### Shear modulus, formation energy and bulk modulus across crystals that contain strontium

The table below lists the shear modulus, formation energy and bulk modulus of 10 crystals that contain strontium, calculated with PET-OMat-S in UPET.

```
crystal             shear modulus (GPa)  formation energy (eV/atom)  bulk modulus (GPa)
Sr2PCl (R-3m)                        18                      -1.754                  30
SrB6 (Pm-3m)                        115                      -0.441                 149
Sr2Ca2LiGaAs4 (Cm)                   22                      -0.974                  38
SrTiNi2Sb2 (R3m)                     42                      -0.584                  71
Sr2HgP2 (Ibam)                       19                      -0.736                  46
Sr2ZnAsP (Cmc2_1)                    27                      -0.957                  44
BaSrPt2AsP (P3m1)                    26                      -1.013                  74
Sr3CaLiGaAs4 (Cm)                    22                      -0.999                  37
SrZrPI (R3m)                         22                      -1.072                  44
Sr4Pb3 (I-43d)                        6                      -0.432                  25
```

Of all the crystals in the table, SrB6 has the highest bulk modulus (149 GPa) and Sr4Pb3 has the lowest bulk modulus (25 GPa). Where the bulk modulus is higher, the shear modulus is usually higher too. The trend has exceptions. Sr2HgP2 has a higher bulk modulus than Sr2Ca2LiGaAs4 (46 GPa against 38 GPa), yet its shear modulus, 19 GPa, is lower than that of Sr2Ca2LiGaAs4, 22 GPa.

These results say nothing about whether each crystal can be made, and some of them exist only on paper.